# Crystals of three elements, with calculated bulk modulus and transverse speed of sound

Using MACE and MACE-MPA-0, the bulk modulus and transverse speed of sound were calculated for 14 crystals of three elements. The results are tabulated below.

| crystal | bulk modulus (GPa) | transverse speed of sound (km/s) |
|---|---|---|
| TiMoN (I4_1md) | 234.8 | 3.6 |
| NiRuSi2 (P2_1) | 199.1 | 3.4 |
| AlCoNi (P3m1) | 157.1 | 3.2 |
| NbSiC2 (P3m1) | 136.3 | 3.1 |
| Hf5NbN6 (P-3m1) | 280.7 | 3.1 |
| Ni4Si3Ge (R3) | 174.3 | 2.8 |
| BaPdO2 (P4/mmm) | 84.3 | 2.5 |
| ZrSnS4 (Imma) | 39.6 | 2.4 |
| MgCo6Sn6 (P6/mmm) | 119.0 | 2.3 |
| RuBiO3 (R3m) | 117.5 | 2.2 |
| GdZnTl (P6_3/mmc) | 56.2 | 2.0 |
| NiAuBi2 (P-3m1) | 75.5 | 1.5 |
| In2TeSe (Pmn2_1) | 18.6 | 1.3 |
| Al12Ag3Au (Im-3m) | 81.3 | 1.3 |

The transverse speeds of sound and bulk moduli broadly follow each other: where the transverse speed of sound is higher, the bulk modulus is mostly higher too. The trend does not hold for ZrSnS4 and Al12Ag3Au. Although the transverse speed of sound of ZrSnS4 is higher (2.4 km/s compared with 1.3 km/s), its bulk modulus of 39.6 GPa is lower than the 81.3 GPa of Al12Ag3Au. Likewise, NiRuSi2 has a higher transverse speed of sound than Hf5NbN6 (3.4 km/s and 3.1 km/s, respectively), but a lower bulk modulus (199.1 GPa and 280.7 GPa).